### Crystals that contain barium: band gap, maximum zone-centre phonon frequency without LO shift and minimum optical phonon frequency

For 8 crystals that contain barium, the table gives the band gap, maximum zone-centre phonon frequency without LO shift and minimum optical phonon frequency as obtained from HSE06 calculations carried out with the unnamed plane-wave code. The mean atomic mass is simply obtained from the formula, whereas the other values come from the calculations.

```
crystal    structure  mean atomic mass (u)  band gap (eV)  max. phonon at Γ, no LO shift (cm⁻¹)  min. optical phonon at Γ (cm⁻¹)
KBaV2O6        Fm-3m                 37.43            0.0                                730.11                          -291.78
Ba2TaAlO6      Fm-3m                 57.86            5.2                                798.08                           138.25
Ba2ScTaO6      Fm-3m                 59.66            4.7                                825.79                           107.00
Ba2TiTaO6      Fm-3m                 59.95            0.0                                743.70                           126.04
Ba2TaGaO6      Fm-3m                 62.13            5.6                                806.85                           128.83
Ba2TaInO6      Fm-3m                 66.64            5.9                                830.73                            56.98
Ba2LaTaO6        R-3                 69.05            5.2                                794.56                            31.08
Ba2HfTaO6      Fm-3m                 73.01            0.0                                778.62                           110.51
```

The series Ba2TaAlO6 5.2 eV, Ba2TaGaO6 5.6 eV, Ba2TaInO6 5.9 eV replaces a single element by the next one down its group, and each step raises the band gap. The band gap and the maximum zone-centre phonon frequency without LO shift go roughly hand in hand: a larger band gap usually comes with a higher maximum zone-centre phonon frequency without LO shift. Ba2TaAlO6 and Ba2ScTaO6 show that the rule can fail. The band gap is larger for Ba2TaAlO6 (5.2 eV) than for Ba2ScTaO6 (4.7 eV), whereas the maximum zone-centre phonon frequency without LO shift is lower for Ba2TaAlO6 (798.08 cm⁻¹) than for Ba2ScTaO6 (825.79 cm⁻¹). The phonon frequencies are collected in the table. Following common practice, an imaginary frequency is written with a negative sign, and its presence means that this form of the structure is not stable.